### Point defects in crystals that contain zirconium: computed defect formation energy and maximum shift of a host atom

For 12 point defects in crystals that contain zirconium, the defect formation energy and maximum shift of a host atom were computed with MACE-MPA-0+D3(BJ) in MACE. The table shows them.

```
crystal      crystal structure                                                      defect  defect formation energy (eV)  max. shift of a host atom (Å)
BaSrZrGeO6               F-43m                                Sr vacancy, cell of 39 atoms                           7.4                           0.12
ZrHfO4                    Cmmm         O vacancy (next to 1 Hf and 2 Zr), cell of 23 atoms                           6.3                           0.15
Zr3GeO8                  I-42m                   O vacancy (3-fold site), cell of 23 atoms                           5.0                           0.17
ZrHf2N4                   Cmcm         N vacancy (next to 3 Hf and 2 Zr), cell of 41 atoms                           2.3                           0.19
ZrHf3O8                   Amm2                   O vacancy (site 5 of 6), cell of 23 atoms                           5.9                           0.20
ZrHf3Te2Se6                 Pm                  Se vacancy (site 5 of 6), cell of 23 atoms                           3.4                           0.23
ZrHfS4                   P-3m1                           Hf interstitial, cell of 25 atoms                          −2.5                           0.26
ZrTi3O8                   C222                   O vacancy (site 3 of 3), cell of 35 atoms                           4.5                           0.28
ZrHf2TiS8                    –  S vacancy (next to 1 Hf and 2 Ti), sheet, cell of 35 atoms                           2.0                           0.38
ZrHfTi2O8                   Pm                           Ti interstitial, cell of 25 atoms                           1.2                           0.63
Zr2SiGeO8                 Cmm2                   O vacancy (site 3 of 4), cell of 23 atoms                           4.8                           0.66
ZrSnSeS3                  P3m1                            O interstitial, cell of 25 atoms                          −2.3                           2.12
```

In most cases, the crystal with the larger maximum shift of a host atom has the lower defect formation energy. The O vacancy in Zr2SiGeO8 and the Hf interstitial in ZrHfS4 go against this. The maximum shift of a host atom of the O vacancy in Zr2SiGeO8 is larger (0.66 Å against 0.26 Å), but its defect formation energy is higher (4.8 eV against −2.5 eV).

All defects here are neutral. Their energies refer to atoms exchanged with the pure elements.